In this table you will find 10 crystals of four elements. I computed their shear modulus and formation energy with PET-OMAD-S, running UPET 0.3.1. I should add that calculations of this kind cannot show whether every crystal here can be made. Some exist only on paper.

| crystal | shear modulus (GPa) | formation energy (eV/atom) |
|---|---|---|
| YSc2InN4 (I-4m2) | 117.8 | −1.414 |
| LiMgPdSn (F-43m) | 34.6 | −0.618 |
| AlGa2InS6 (R3) | 32.0 | −0.690 |
| Zn6Te2SeS3 (P3m1) | 27.2 | −0.599 |
| CaMg2BiAs (P3m1) | 26.9 | −0.727 |
| Al4GaIn5Sb10 (Pm) | 23.1 | −0.083 |
| ZnHgSiS4 (I-4) | 22.4 | −0.566 |
| GaAg2BS4 (I-4) | 22.1 | −0.411 |
| GaInAg2Te4 (I-4) | 16.5 | −0.210 |
| KNaAg4S3 (Cm) | 12.4 | −0.452 |

If we sort the table by formation energy, YSc2InN4 comes at one end with −1.414 eV/atom and Al4GaIn5Sb10 at the other with −0.083 eV/atom. Where the shear modulus is higher, the formation energy is mostly lower. I would point to Al4GaIn5Sb10 and KNaAg4S3 as a case that goes against this. Although Al4GaIn5Sb10 has the higher shear modulus (23.1 GPa, compared with 12.4 GPa), its formation energy (−0.083 eV/atom) is higher than that of KNaAg4S3 (−0.452 eV/atom). Here is another case that does not fit. Compared with CaMg2BiAs, LiMgPdSn has the higher shear modulus, 34.6 GPa against 26.9 GPa, and still its formation energy is higher: −0.618 eV/atom as opposed to −0.727 eV/atom. The mean formation energy is −0.348 eV/atom for the 4 crystals that contain gallium and −0.729 eV/atom for all others.